Below are 11 films with (010) faces with their surface energy, ionisation energy, electron affinity and minimum direct gap, all computed at the PBEsol level using GPAW 26.7.0.

| crystal | crystal structure | film | surface energy (J/m²) | ionisation energy (eV) | electron affinity (eV) | minimum direct gap (eV) |
|---|---|---|---|---|---|---|
| MgZn2O3(010) | Imm2 | 9.7 Å | 1.077 | 6.2 | 4.460 | 1.786 |
| YIn2N3(010) | Immm | 7.2 Å | 0.937 | 4.1 | 3.726 | 0.412 |
| Hf2In2O7(010) | C2/m | 13.5 Å | 0.891 | 7.0 | 4.401 | 2.758 |
| TaNbO5(010) | P2_1/m | 5.7 Å | 0.724 | 6.2 | 3.957 | 2.500 |
| AgIrTe4(010) | P2_1/c | 6.6 Å | 0.461 | 4.7 | 4.495 | 0.283 |
| Cd3TeSeS(010) | Cm | 6.5 Å | 0.351 | 5.6 | 4.019 | 1.548 |
| BiSbTe2Se(010) | Cm | 4.2 Å | 0.283 | 4.8 | 3.668 | 1.159 |
| Bi2Se3(010) | Pnma | 4.1 Å | 0.272 | 5.6 | 4.555 | 1.131 |
| Hg6Te5Se(010) | Cm | 13.7 Å | 0.185 | 4.9 | 4.621 | 0.270 |
| CsPbI3(010) | Pnma | 7.1 Å | 0.183 | 5.9 | 3.410 | 2.489 |
| In2IBr(010) | Amm2 | 4.6 Å | 0.131 | 5.3 | 3.449 | 1.822 |

The highest surface energy in the table belongs to MgZn2O3(010) (1.077 J/m²), the lowest to In2IBr(010) (0.131 J/m²). No clear link between electron affinity and surface energy appears in these data. Averaged over the 3 entries that contain oxygen, the surface energy is 0.897 J/m². For the rest it is 0.350 J/m².